A table of crystals that contain thorium and their shear modulus, Debye temperature and Poisson's ratio

Below you will find 14 crystals that contain thorium, each with its shear modulus, Debye temperature and Poisson's ratio. These numbers were calculated, not measured: the method is PET-MAD-S 1.6, and the program is UPET 0.3.1.

| crystal | shear modulus (GPa) | elastic Debye temperature (K) | Poisson's ratio |
|---|---|---|---|
| ThVB4 (Cmmm) | 160.3 | 648.0 | 0.161 |
| ThRu3B2 (P6/mmm) | 114.7 | 441.8 | 0.281 |
| ThSc3As4 (Pm-3m) | 59.6 | 365.4 | 0.240 |
| Th3YN4 (Pm-3m) | 82.5 | 363.6 | 0.281 |
| Th2BrN2Cl (P2_1/m) | 41.2 | 270.5 | 0.234 |
| Th3Al2GaRh3 (Amm2) | 39.2 | 240.2 | 0.341 |
| ThSc (P4/mmm) | 24.0 | 187.7 | 0.288 |
| ThY3 (Cu3Au type) | 18.6 | 177.3 | 0.274 |
| Th2Zn (I4/mcm) | 26.4 | 172.9 | 0.323 |
| ThY (P4/mmm) | 22.3 | 170.0 | 0.225 |
| Th2Ag (I4/mcm) | 24.7 | 162.8 | 0.346 |
| ThPd (Pnma) | 18.4 | 146.8 | 0.416 |
| ThAs (CsCl type) | 14.5 | 136.8 | 0.418 |
| ThBi (CsCl type) | 13.9 | 116.2 | 0.404 |

The Poisson's ratio and the Debye temperature tend to move in opposite directions: where the Poisson's ratio is higher, the Debye temperature is mostly lower. Here is one case that does not fit: the Poisson's ratio is 0.281 for ThRu3B2 and 0.225 for ThY, while the Debye temperature is 441.8 K for ThRu3B2 and 170.0 K for ThY, so ThRu3B2 has the higher Debye temperature of the two. The highest Poisson's ratio belongs to ThAs (0.418), and the lowest to ThVB4 (0.161).